### Computed density of states near the Fermi level and work function of selected films that contain silicon

Below are the density of states near the Fermi level and work function of 19 films that contain silicon. The values are results of r2SCAN calculations carried out with the unnamed code. The calculations used crystal structures relaxed with PBEsol.

```
crystal           crystal structure                     film  DOS within 0.2 eV of the Fermi level (states/eV per atom)  work function (eV)
PtSi(010)                      Pnma                    5.4 Å                                                      0.357                4.88
Si2GeC(11-20)                   R3m                    5.1 Å                                                      0.270                4.93
NiPtSi2(010)                      –  12 Å, Pt at the surface                                                      0.460                4.71
VCo2WSi2(010)                Pmc2_1                   13.6 Å                                                      0.856                4.46
ZrHfSi2(010)                 P2_1/m                    7.5 Å                                                      0.406                3.54
ScVSi4(110)                    F222                    4.1 Å                                                      0.487                3.68
ZrTiSi2Ge2(100)                  C2                    8.7 Å                                                      0.411                4.03
Rh7Si2Pb5(10-10)                  –  11 Å, Si at the surface                                                      0.520                4.23
Si4GeC(11-20)                  P3m1                    5.4 Å                                                      0.197                4.75
VCoSi(010)                     Pnma                    5.3 Å                                                      1.288                4.75
CaZrCo4Si4(010)                C2/m                    5.7 Å                                                      0.683                4.24
Y2Al3SiSn(010)                   Cm                    8.2 Å                                                      0.483                4.05
NiPdSi4(11-20)                 R-3m                    3.9 Å                                                      0.321                4.42
ZrReSi(10-10)                 P-62m                    6.0 Å                                                      0.627                4.01
Fe6SiSn(0001)                     –   8 Å, Si at the surface                                                      0.859                4.65
Ni4SiGe(010)                 Pmn2_1                   15.0 Å                                                      0.546                4.71
Pd2Si(10-10)                  P-62m                   11.2 Å                                                      0.243                4.76
Hf2SiC(100)                  Pmn2_1                    8.0 Å                                                      0.495                4.04
TiSiGe(100)                    Fdd2                    6.1 Å                                                      0.648                4.05
```

A clear trend of the density of states near the Fermi level with the work function is not found for these crystals.